I have now computed lattice parameter a and formation energy for 18 crystals of space group P1 that contain germanium with PBE, running the unnamed code, and the results are collected in the following table. The column of mean atomic mass is derived from the formula of each crystal rather than calculated.

```
crystal          a (Å)  mean atomic mass (u)  formation energy (eV/atom)
SiGe2Pb         7.3557                  95.1                        0.21
SiGe4SnN8       5.9974                  39.2                       −0.02
Si5Ge3          5.8786                  44.8                        0.17
Al2Ga2SiGeO10   5.7516                  28.4                       −2.32
Si9Ge3N16       5.7398                  24.8                       −0.79
Al4Ga4Si3GeO20  5.7324                  27.0                       −2.43
Mg4SiGe3N8      5.5113                  28.5                       −0.63
SiGe3Sn4N8      5.4715                  52.1                       −0.02
Zn4SiGe3N8      5.4694                  38.7                       −0.23
Co2Ni2SiGe3     5.3528                  60.2                       −0.33
Zn4SiGe2SnN8    5.2621                  41.6                       −0.24
SiGe2SnO8       5.1168                  35.0                       −1.81
TiSi2GeN4O2     5.0848                  26.5                       −1.35
SiGeSnO6        4.9996                  35.0                       −1.88
GaInSiGeO7      4.8873                  36.1                       −1.93
ScInSiGeO7      4.8718                  33.9                       −2.36
YInSiGeO7       4.8627                  37.9                       −2.40
YScSiGeO7       4.8366                  31.5                       −2.87
```

Broadly, a crystal with a larger lattice parameter a also has a higher formation energy in these results. The trend fails for Al2Ga2SiGeO10 and Zn4SiGe2SnN8. Al2Ga2SiGeO10 leads in lattice parameter a, 5.7516 Å to 5.2621 Å, and yet its formation energy of −2.32 eV/atom is lower than the −0.24 eV/atom of Zn4SiGe2SnN8.